The table gives the mean nearest-neighbour distance and surface energy of 15 films that contain carbon, all of which I computed at the PET-MAD-S 1.6 level using UPET.

| crystal | crystal structure | film | mean nearest-neighbour distance (Å) | surface energy (J/m²) |
|---|---|---|---|---|
| Ge2Sn3C(11-20) | P3m1 | 4.1 Å | 2.3595 | 0.555 |
| Si7C(11-20) | P3m1 | 7.3 Å | 2.1391 | 1.024 |
| SnGeSiC(11-20) | R3m | 9.4 Å | 2.0530 | 1.206 |
| TaNbWC3(010) | Imm2 | 8.9 Å | 2.1193 | 1.212 |
| Ti3CN2(001) | I4/mmm | 19.1 Å | 2.0980 | 1.334 |
| ZrSiC2(11-20) | R3m | 6.6 Å | 1.9161 | 1.379 |
| Hf5C2N3(110) | I4/mmm | 6.8 Å | 2.2277 | 1.686 |
| Ta2CN(11-20) | P3m1 | 9.7 Å | 2.0353 | 1.810 |
| HfC(001) | rock salt | 7.0 Å | 2.2693 | 1.871 |
| Hf6Al2CN(110) | C2/m | 12.7 Å | 2.3268 | 2.330 |
| Ti2CN(10-10) | P-3m1 | 7.8 Å | 2.0785 | 2.706 |
| W6C5(010) | C2/m | 9.1 Å | 2.1173 | 2.880 |
| TiNbCN(11-20) | R3m | 6.1 Å | 2.0451 | 3.096 |
| Zr2CN(11-20) | R-3m | 4.9 Å | 2.2553 | 3.357 |
| WC(11-20) | WC type | 4.4 Å | 2.0859 | 4.062 |

In terms of surface energy, WC(11-20) (4.062 J/m²) and Ge2Sn3C(11-20) (0.555 J/m²) mark the two ends of the set. In these data, knowing the mean nearest-neighbour distance of a crystal says little about its surface energy. The mean surface energy is 1.203 J/m² for the 3 crystals that contain silicon and 2.242 J/m² for those that do not.